Calculated mean nearest-neighbour distances of crystals of four elements

We calculated the mean nearest-neighbour distances of 11 crystals of four elements with PBE, using GPAW 26.7.0, and collected the results in this table. The mean atomic mass column comes straight from the chemical formula, not from the calculations.

| crystal | structure | mean atomic mass (u) | mean nearest-neighbour distance (Å) |
|---|---|---|---|
| In2AuPtGe2 | R-3m | 127.8 | 2.72 |
| ZrCrAgTe4 | P2/m | 108.8 | 2.83 |
| TiTaCoRu | P4mm | 97.2 | 2.65 |
| Al2InBSb4 | P3m1 | 83.3 | 2.57 |
| Ba2TaBiO6 | P4/mmm | 76.1 | 2.27 |
| NbAg2BiO6 | R-3 | 61.4 | 2.08 |
| Zr2HfGeS8 | P-4m2 | 57.5 | 2.50 |
| BaSr2Sn3O9 | P4/mmm | 54.2 | 2.23 |
| HfTi3S2O6 | C2/m | 40.2 | 2.04 |
| Li2TaNbO6 | R3 | 38.4 | 1.96 |
| KNaNb2O6 | R3m | 34.4 | 2.03 |

Among these, ZrCrAgTe4 has the largest mean nearest-neighbour distance (2.83 Å) and Li2TaNbO6 has the smallest mean nearest-neighbour distance (1.96 Å). The mean atomic mass and the mean nearest-neighbour distance mostly move together, so a higher mean atomic mass usually means a larger mean nearest-neighbour distance. Not every pair fits. The mean atomic mass of In2AuPtGe2 is higher than that of ZrCrAgTe4 (127.8 u against 108.8 u), and still the mean nearest-neighbour distance of In2AuPtGe2 is smaller (2.72 Å against 2.83 Å).